Work function and surface energy of films that contain copper

CP2K calculations at the PBE level were carried out for 16 films that contain copper, and the resulting work function and surface energy are tabulated below.

```
crystal         crystal structure    film  work function (eV)  surface energy (J/m²)
CuPt(110)                  P4/mmm   7.8 Å                5.21                  1.741
Cu2GeSe3(010)                Imm2  17.8 Å                4.78                  0.242
CuAg2Sn(010)               P2_1/m   7.0 Å                4.36                  0.670
NiCu2(110)                   C2/m   9.9 Å                4.49                  1.755
TaCu(11-20)               WC type   9.8 Å                3.77                  1.983
Cu5Pt(010)                   C2/m  11.8 Å                4.58                  1.448
NiCuTe2(10-10)              P-3m1   3.6 Å                4.53                  0.405
AlNiCu2(11-20)               P3m1   6.7 Å                4.42                  1.468
La2InCu2(101)              P4/mbm   7.1 Å                2.86                  0.950
CrCuS2(11-20)                 R3m   7.0 Å                4.90                  0.598
CuAuSn8(010)                 C222  17.6 Å                4.12                  0.358
Al4CuPt(100)                 I422   9.2 Å                4.24                  1.334
TiCu(11-20)               WC type   5.4 Å                3.28                  1.537
CoCuAs4(110)                  P-1  11.6 Å                4.86                  0.398
NiCuRu(110)                  I4mm   5.5 Å                4.72                  2.219
Al7Cu(010)                   Cmmm  17.3 Å                4.23                  1.008
```

No systematic connection is found between the work function and the surface energy of the crystals listed. The highest surface energy in the table is found for NiCuRu(110) (2.219 J/m²), the lowest for Cu2GeSe3(010) (0.242 J/m²). The work function of Cu5Pt(010) (4.58 eV) is nearly the same as that of NiCuTe2(10-10) (4.53 eV), but the surface energy differs clearly: 1.448 J/m² against 0.405 J/m².